The table lists the birefringence, refractive index and density of 6 crystals of space group P31m that contain nitrogen, calculated with PBE in VASP 6.6.1. Measured volumes are usually slightly smaller than those from PBE, so the calculated densities are slightly low.

```
crystal,"birefringence, extraordinary less ordinary index",long-wavelength refractive index,density (g/cm³)
AlB5N6,0.0182,2.161,3.43
ScAl5N6,0.0436,2.239,3.26
Al5GaN6,0.0462,2.177,3.69
Al3Ga2InN6,0.0471,2.338,4.91
AlGa5N6,0.0377,2.381,5.50
Al5InN6,0.0527,2.240,4.05
```

No crystal in the table exceeds the density of AlGa5N6, which is 5.50 g/cm³, and none falls below that of ScAl5N6, which is 3.26 g/cm³. In most of the table, where the refractive index is higher, the density is higher as well.

ScAl5N6 and AlB5N6 run against this tendency. Although the refractive index of ScAl5N6 is higher, 2.239 as against 2.161, its density (3.26 g/cm³) is lower than that of AlB5N6 (3.43 g/cm³). Averaged over the 3 crystals that contain gallium, the density is 4.70 g/cm³, compared with 3.58 g/cm³ for the rest.